## Point defects in crystals that contain vanadium: maximum atomic spin moment and gap between filled and empty levels from calculation

VASP calculations at the r2SCAN level supplied the maximum atomic spin moment and gap between filled and empty levels of the 9 point defects in crystals that contain vanadium collected here. The structures themselves come from an earlier relaxation with PBE.

```
crystal	crystal structure	defect	max. spin moment of an atom (μB)	gap between filled and empty levels (eV)
Li2V3MnO8	R3m	Li vacancy (6-fold site), cell of 27 atoms	4.24	0.000
RbVCl3	P6_3/mmc	8.33% S	2.57	0.351
Li5VP2O9	I4/mcm	Li interstitial, cell of 35 atoms	2.25	0.000
Hf2TiVO8	Pm	V-on-Hf antisite (site 2 of 2), cell of 24 atoms	0.99	0.865
MgV2O6	C2/m	V vacancy, cell of 26 atoms	0.84	0.090
Hf2VAlO8	I-4	Hf vacancy (site 1 of 2), cell of 23 atoms	0.66	0.000
NbVO5	Cc	10% N	0.55	0.618
CaV2O6	C2/m	16.7% Mo	0.44	0.038
Sr2VGaO6	Fm-3m	Ga-on-V antisite, cell of 40 atoms	0.01	0.000
```

In this table, maximum atomic spin moment and gap between filled and empty levels show no clear relation.